# Calculated maximum zone-centre phonon frequency without LO shift and volume per atom of crystals of space group I-42d

The following table holds the maximum zone-centre phonon frequency without LO shift and volume per atom of 19 crystals of space group I-42d. All values come from calculations with MACE-MPA-0 in MACE 0.3.16.

```
crystal  max. phonon at Γ, no LO shift (cm⁻¹)  volume per atom (Å³)
InSn3                                     125                  28.3
InAgSe2                                   189                  29.1
KInSe2                                    206                  34.3
HfSe2                                     221                  33.9
CdGeAs2                                   232                  26.3
GaAuS2                                    304                  21.8
CdSnP2                                    314                  26.3
AlAuSe2                                   322                  24.9
AgGaS2                                    325                  22.2
GaCuS2                                    329                  19.2
MgGeP2                                    340                  22.3
CdSiAs2                                   340                  24.8
LiGaS2                                    358                  20.6
SiSe2                                     378                  27.5
AuBS2                                     471                  16.3
Al2TeC                                    546                  18.8
Mg2GeO4                                   714                  12.6
B2SeC                                     753                  10.2
Al2CO                                     815                  11.5
```

The largest value of the volume per atom belongs to KInSe2 (34.3 Å³) and the smallest to B2SeC (10.2 Å³). Crystals with a higher maximum zone-centre phonon frequency without LO shift mostly have a smaller volume per atom. SiSe2 departs from this tendency. Its maximum zone-centre phonon frequency without LO shift is higher than that of GaAuS2 (378 cm⁻¹ against 304 cm⁻¹), but its volume per atom is larger (27.5 Å³ against 21.8 Å³).